Below are 11 crystals that contain arsenic with their net spin moment per atom and density of states near the Fermi level, as calculated using VASP with r2SCAN. Relaxation of the crystal structures had been carried out with PBE beforehand.

```
crystal     structure  net moment per atom (μB)  DOS within 0.2 eV of the Fermi level (states/eV per atom)
MnCoSb2As2         Pm                       0.4                                                      0.355
VPbAsN           P3m1                       0.3                                                      0.414
MnCrAs2         P-3m1                       1.6                                                      0.417
CaCo2As2       I4/mmm                       0.3                                                      0.467
TiFeAs          P-62m                       0.5                                                      0.476
LiFeAs         P4/nmm                       0.7                                                      0.485
VCrAs2          P-3m1                       1.1                                                      0.493
BaMn2As2       I4/mmm                       1.3                                                      0.716
NaFeAs         P4/nmm                       0.0                                                      0.734
Fe4As           P-43m                       2.2                                                      0.938
CeAsS          P4/nmm                       0.2                                                      1.653
```

In this set, knowing the net spin moment per atom of a crystal says little about its density of states near the Fermi level. At the top of the density of states near the Fermi level range sits CeAsS with 1.653 states/eV per atom. At the bottom is MnCoSb2As2 with 0.355 states/eV per atom.